## C-axis phonon-limited hole mobility at 300 K and Grüneisen parameter for a set of crystals that contain nitrogen

The table below lists the c-axis phonon-limited hole mobility at 300 K and Grüneisen parameter of 13 crystals that contain nitrogen, calculated with PBEsol in Quantum ESPRESSO. For the mobility, the bands were fitted to HSE06 in VASP, and the electron–phonon couplings come from a GGA in Quantum ESPRESSO.

```
crystal,c-axis phonon-limited hole mobility at 300 K (cm²/(V s)),Grüneisen parameter at 300 K
Sc2GaN3 (I4/mmm),96.1,2.544
Sc3AlN4 (I4/mmm),117.1,2.417
YScGaN3 (P3m1),316.9,2.181
AlIn2N3 (P-3m1),108.6,2.109
CdGeN2 (R-3m),100.9,2.031
InAlN2 (R-3m),118.0,1.959
GaAlN2 (R-3m),46.6,1.929
ScAlN2 (R-3m),619.4,1.767
Ca2ZnN2 (I4/mmm),15.9,1.204
Al2GaN3 (I-4m2),36.4,0.794
GaAlN2 (P3m1),20.7,0.780
Al2InN3 (P3m1),0.6,0.760
YScN2 (R3m),15.3,0.739
```

The smallest Grüneisen parameter is obtained for YScN2 (0.739) and the largest Grüneisen parameter for Sc2GaN3 (2.544). Grüneisen parameter and c-axis phonon-limited hole mobility at 300 K follow each other loosely: the crystals with a larger Grüneisen parameter are mostly those with a higher c-axis phonon-limited hole mobility at 300 K. Exceptions exist, such as Sc2GaN3 compared with ScAlN2. The Grüneisen parameter of Sc2GaN3 (2.544) is larger than that of ScAlN2 (1.767), but its c-axis phonon-limited hole mobility at 300 K (96.1 cm²/(V s)) is lower than 619.4 cm²/(V s).